### The elastic constant C11, minimum optical phonon frequency and elastic constant C33 of crystals of space group I-4m2 that contain silicon

What follows is a table of elastic constant C11, minimum optical phonon frequency and elastic constant C33 for 7 crystals of space group I-4m2 that contain silicon, all of it calculated with MACE-MPA-0 in MACE.

```
crystal     C11 (GPa)  min. optical phonon at Γ (cm⁻¹)  C33 (GPa)
Si4Pb           101.7                               40       92.3
Si9Ge           159.4                               97      126.5
ThGaSi          160.7                               82      179.6
LaTaSi2O8       314.2                              110      414.4
TiNbSiGeO8      319.3                              140      392.5
YTaSi2O8        352.9                              133      438.3
ZrHfSi2O8       367.4                              148      459.0
```

Crystals with a higher elastic constant C11 mostly turn out to have a higher minimum optical phonon frequency as well. ThGaSi and Si9Ge break the pattern. With 160.7 GPa, ThGaSi has the higher elastic constant C11 (against 159.4 GPa for Si9Ge), while its minimum optical phonon frequency of 82 cm⁻¹ is lower than the 97 cm⁻¹ of Si9Ge. The minimum optical phonon frequencies range from 40 cm⁻¹ for Si4Pb up to 148 cm⁻¹ for ZrHfSi2O8. Averaging the minimum optical phonon frequency gives 133 cm⁻¹ for the 4 crystals that contain oxygen and 73 cm⁻¹ for all the others.